# Crystals that contain tantalum, with calculated densities of states near the Fermi level

This table holds calculated densities of states near the Fermi level for 16 crystals that contain tantalum. The method was LDA, and the program Quantum ESPRESSO. Structural relaxation had been carried out earlier with PBE+D3(BJ), not with the method of these calculations. The mean atomic mass in the table is not a result of the calculations. It follows directly from the chemical formula.

| crystal | mean atomic mass (u) | DOS within 0.2 eV of the Fermi level (states/eV per atom) |
|---|---|---|
| TaSnS4 (P-3m1) | 71.3 | 0.32 |
| TaNbTe2S2 (P-6m2) | 98.9 | 0.86 |
| TaReSe2S2 (P-6m2) | 98.2 | 0.76 |
| TaMoBr2N2 (P-6m2) | 77.5 | 0.78 |
| TaMoSe4 (P-6m2) | 98.8 | 0.43 |
| TaAs2 (I4/mmm) | 110.3 | 0.44 |
| TaAsCl (R3m) | 97.1 | 0.46 |
| TaMoS4 (P-6m2) | 67.5 | 0.39 |
| TaSnSe4 (P-3m1) | 102.6 | 0.35 |
| TaWSeS3 (P3m1) | 90.0 | 0.44 |
| TaMoSe2S2 (P-6m2) | 83.2 | 0.45 |
| TaNbSe2S2 (C2/m) | 82.7 | 0.51 |
| TaNbO4 (Cm) | 56.3 | 0.56 |
| TaS2 (P6_3/mmc) | 81.7 | 0.76 |
| TaWS4 (P-6m2) | 82.2 | 0.39 |
| TaMoSe4 (Cm) | 98.8 | 0.54 |

The density of states near the Fermi level ranges from 0.32 states/eV per atom for TaSnS4 to 0.86 states/eV per atom for TaNbTe2S2. The values of the density of states near the Fermi level and of the mean atomic mass appear unrelated in this table.